Table of volume per atom and density for crystals of space group P-4m2 that contain carbon

We computed the volume per atom and density of 13 crystals of space group P-4m2 that contain carbon with PET-OMat-S in UPET. The values are listed below. No calculation is needed for the mean atomic mass, which follows from the formula.

```
crystal	volume per atom (Å³)	density (g/cm³)	mean atomic mass (u)
GePb2C	26.05	7.953	124.8
Sr3Hf3In2C2	23.61	7.399	105.2
La3V3Tl2C2	21.63	7.695	100.2
Y3V3Tl2C2	18.92	7.479	85.2
Sc3V3Tl2C2	16.17	7.399	72.0
PbC3	12.09	8.349	60.8
SiGe2C	16.78	4.587	46.3
MgScInC2	16.38	4.219	41.6
NbSiC2	12.49	4.819	36.3
GeSiC2	11.30	4.582	31.2
VSiC2	11.16	3.833	25.8
VSi5C6	10.70	3.406	22.0
SiC3	8.10	3.286	16.0
```

In most cases, a higher mean atomic mass goes together with a larger volume per atom. The trend does not hold for Sc3V3Tl2C2 and SiGe2C. Although Sc3V3Tl2C2 has the higher mean atomic mass of the two (72.0 u against 46.3 u), its volume per atom is smaller than that of SiGe2C (16.17 Å³ against 16.78 Å³).

The tendency is broken again by PbC3 and MgScInC2. For PbC3 we find a higher mean atomic mass than for MgScInC2, namely 60.8 u against 41.6 u, and yet a volume per atom of 12.09 Å³, which is smaller than the 16.38 Å³ found for MgScInC2. For the 6 crystals that contain silicon, the mean volume per atom comes to 11.76 Å³. The other crystals give a mean of 19.26 Å³.